### Computed lattice parameter a and Fermi velocity of selected crystals with the zinc-blende structure

Listed below are 6 crystals with the zinc-blende structure together with their lattice parameter a and Fermi velocity. All values were obtained from PBEsol calculations performed in Quantum ESPRESSO.

```
crystal  a (Å)  mean Fermi velocity (×10⁵ m/s)
CrGe      5.50                            1.71
WP        5.37                            3.37
NbS       5.44                            3.96
WC        4.66                            4.65
NiN       4.27                            4.95
CoN       4.19                            5.03
```

Of the crystals listed, CoN has the highest Fermi velocity (5.03 ×10⁵ m/s) and CrGe the lowest (1.71 ×10⁵ m/s). Crystals with a higher Fermi velocity tend to have a smaller lattice parameter a, although the relation is not strict. NbS and WP run against the tendency: with a Fermi velocity of 3.96 ×10⁵ m/s against 3.37 ×10⁵ m/s, NbS has the higher Fermi velocity, whereas its lattice parameter a, 5.44 Å against 5.37 Å, is larger.